This section collects density of states near the Fermi level, distance to the site's neighbours and substitution energy for 12 point defects in crystals that contain silicon. The values are results of LDA calculations carried out with VASP.

| crystal | crystal structure | defect | DOS within 0.4 eV of the Fermi level (states/eV per atom) | mean distance to neighbours (Å) | substitution energy (eV) |
|---|---|---|---|---|---|
| NbSiC2 | P6_3mc | Ta-doped, cell of 32 atoms | 0.390 | 2.059 | -0.1 |
| Co3NiSi8 | Pm-3m | Sn-doped, cell of 24 atoms | 0.256 | 2.412 | 1.6 |
| CoNiSi4 | P4/nmm | In-doped, cell of 48 atoms | 0.210 | 2.459 | 1.9 |
| Li4HgRh2Si | R3m | Ga-doped, cell of 32 atoms | 0.367 | 2.543 | 0.4 |
| Si2GeSn | P3m1 | As-doped, cell of 32 atoms | 0.147 | 2.562 | 0.1 |
| BaLaAuSi3 | Amm2 | As-doped, cell of 24 atoms | 0.497 | 2.565 | -0.7 |
| Ta2Si | I4/mcm | Ge-doped, cell of 24 atoms | 0.592 | 2.617 | 0.7 |
| PdPtSi2 | Pmn2_1 | Ga-doped, cell of 32 atoms | 0.250 | 2.620 | -0.3 |
| TiSi2 | Cmcm | Ta-doped, cell of 30 atoms | 0.294 | 2.663 | 0.8 |
| Si5Sn3 | R3m | Sb-doped, +1.6% biaxial strain in the (0001) plane, cell of 32 atoms | 0.111 | 2.675 | 0.2 |
| TiMoSi2 | Pmm2 | In-doped, cell of 32 atoms | 0.505 | 2.826 | 1.6 |
| MgAl2InSi2 | Pmn2_1 | Sb-doped, cell of 24 atoms | 0.344 | 2.970 | 0.1 |

For these crystals, knowing the density of states near the Fermi level says little about the distance to the site's neighbours. Of all entries, Sb-doped Si5Sn3 shows the lowest density of states near the Fermi level, 0.111 states/eV per atom, and Ge-doped Ta2Si the highest, 0.592 states/eV per atom.

Defect energies here refer to neutral defects and to exchange of atoms with the pure elements.